Crystals of space group P3m1 that contain sulfur compared by formation energy, volume per atom and density

This table gives the formation energy, volume per atom and density of 11 crystals of space group P3m1 that contain sulfur. The figures were calculated, using SevenNet-l3i5 within SevenNet. The mean atomic mass is simply read off from the formula of each crystal, not obtained from the calculations.

\begin{tabular}{lrrrr}
\hline
crystal & formation energy (eV/atom) & volume per atom (Å³) & mean atomic mass (u) & density (g/cm³) \\
\hline
K2Pb2CS & 0.146 & 28.22 & 89.44 & 5.3 \\
Hg4SeS3 & -0.150 & 28.04 & 122.19 & 7.2 \\
Cd4SeS3 & -0.634 & 27.14 & 78.10 & 4.8 \\
ZnCd2SeS2 & -0.646 & 25.30 & 72.22 & 4.7 \\
ZnCdSeS & -0.681 & 24.84 & 72.21 & 4.8 \\
Zn4TeSeS2 & -0.646 & 23.44 & 66.53 & 4.7 \\
Mn4SeS3 & -0.491 & 23.41 & 49.36 & 3.5 \\
Zn2SeS & -0.748 & 21.98 & 60.45 & 4.6 \\
Zn4SeS3 & -0.776 & 21.12 & 54.58 & 4.3 \\
Be2Hg2SeS3 & -0.418 & 21.05 & 74.29 & 5.9 \\
GaCuSO & -0.699 & 15.25 & 45.33 & 4.9 \\
\hline
\end{tabular}

There is a tendency, rather than a strict rule, for a higher mean atomic mass to accompany a higher density. The trend does not hold for ZnCd2SeS2 and GaCuSO. Although the mean atomic mass of ZnCd2SeS2 is higher (72.22 u against 45.33 u), its density of 4.7 g/cm³ is lower than the 4.9 g/cm³ of GaCuSO. Although the atoms of ZnCd2SeS2 are heavier, it is less dense than GaCuSO. The reason is that they take up more room: the volume per atom is 25.30 Å³ for ZnCd2SeS2 against 15.25 Å³ for GaCuSO, and density is mean atomic mass divided by volume per atom.